### Calculated density and volume per atom for a set of crystals that contain oxygen

The table below gives the density and volume per atom of 11 crystals that contain oxygen, all calculated with PET-OMat-S+D3(BJ) in UPET.

| crystal | structure | density (g/cm³) | volume per atom (Å³) |
|---|---|---|---|
| Ba4Sb2O | I4/mmm | 5.31 | 36.1 |
| LaAsO4 | I4_1/amd | 5.10 | 15.1 |
| GeO2 | P4_12_12 | 3.97 | 14.6 |
| KScSn2O6 | Amm2 | 5.12 | 13.5 |
| NbCrO4 | Cmcm | 4.49 | 12.9 |
| CaCu2O2 | I4_1/amd | 5.18 | 12.8 |
| Ta3NbO10 | P1 | 7.76 | 12.2 |
| CaH2O2 | P-3m1 | 2.33 | 10.6 |
| Ga3NO3 | R-3m | 6.12 | 10.5 |
| TiO2 | rutile | 4.21 | 10.5 |
| AlH3O3 | P2_1/c | 2.58 | 7.2 |

The volume per atom is largest for Ba4Sb2O (36.1 Å³) and smallest for AlH3O3 (7.2 Å³). Across these crystals, the volume per atom says little about the density. For reference, the density in g/cm³ is 1.6605 times the mean atomic mass in u over the volume per atom in Å³. With volumes per atom of 10.6 Å³ and 10.5 Å³, CaH2O2 and Ga3NO3 are close in volume per atom, yet their densities of 2.33 g/cm³ and 6.12 g/cm³ are not.